Calculated density, elastic constant C12 and heat capacity at 300 K for crystals of space group R3m that contain selenium

The values in the table are computed ones: the density, elastic constant C12 and heat capacity at 300 K of 9 crystals of space group R3m that contain selenium, from PET-OMAD-S runs in UPET.

```
crystal,density (g/cm³),C12 (GPa),isobaric heat capacity at 300 K (J/(K·mol of atoms))
GePbTeSe,7.41,23.51,26
GeSnSeS,5.51,27.36,25
MgPbTeSe,6.77,30.13,25
Cd2TeSe,5.75,34.46,24
ZnBeTeSe,5.26,36.64,22
ZnHgSe2,6.92,39.00,24
MgZnSe2,4.24,39.11,23
ZnCdSe2,5.53,39.22,24
MgSe,3.28,42.74,23
```

Most crystals with a higher heat capacity at 300 K show a lower elastic constant C12, but this holds as a tendency rather than a rule. An example that breaks the trend is ZnCdSe2, which has a higher heat capacity at 300 K than ZnBeTeSe (24 J/(K·mol of atoms) and 22 J/(K·mol of atoms)) but an elastic constant C12 that is higher (39.22 GPa and 36.64 GPa). Among these crystals, GePbTeSe has the lowest elastic constant C12, 23.51 GPa, while MgSe has the highest elastic constant C12, 42.74 GPa. The mean elastic constant C12 is 38.49 GPa among the 4 crystals that contain zinc and 31.64 GPa among the rest. Calculations of this kind do not tell us whether all of these crystals can actually be made. Some of them exist only on paper.